Here are minimum optical phonon frequency and elastic constant C13 for 11 crystals of space group I4mm that contain oxygen. The calculations used MACE-MPA-0 and were carried out in MACE. Mean atomic masses were not calculated by the method. They are taken from the formula.

| crystal | mean atomic mass (u) | min. optical phonon at Γ (cm⁻¹) | C13 (GPa) |
|---|---|---|---|
| CaGdCuO4 | 46.41 | 50 | 130.89 |
| Sr3HfMoO7 | 54.11 | 32 | 85.01 |
| LaGdCuO4 | 60.53 | 106 | 70.25 |
| Ba3RhSbO7 | 62.39 | 62 | 69.61 |
| ScBiSO2 | 63.60 | 34 | 32.17 |
| Ba3TaRhO7 | 67.32 | 29 | 73.18 |
| BaSrOsO4 | 68.45 | 93 | 83.17 |
| Ca4BiSbO | 72.44 | 66 | 23.57 |
| LaCeTeO2 | 87.73 | 70 | 34.59 |
| YBiTeO2 | 91.50 | 55 | 47.44 |
| LaBiTeO2 | 101.50 | 44 | 47.17 |

The minimum optical phonon frequency ranges from 29 cm⁻¹ for Ba3TaRhO7 to 106 cm⁻¹ for LaGdCuO4. The minimum optical phonon frequencies and the elastic constants C13 in this table are not clearly related. Not every crystal listed here is known to be synthesizable. Some are hypothetical.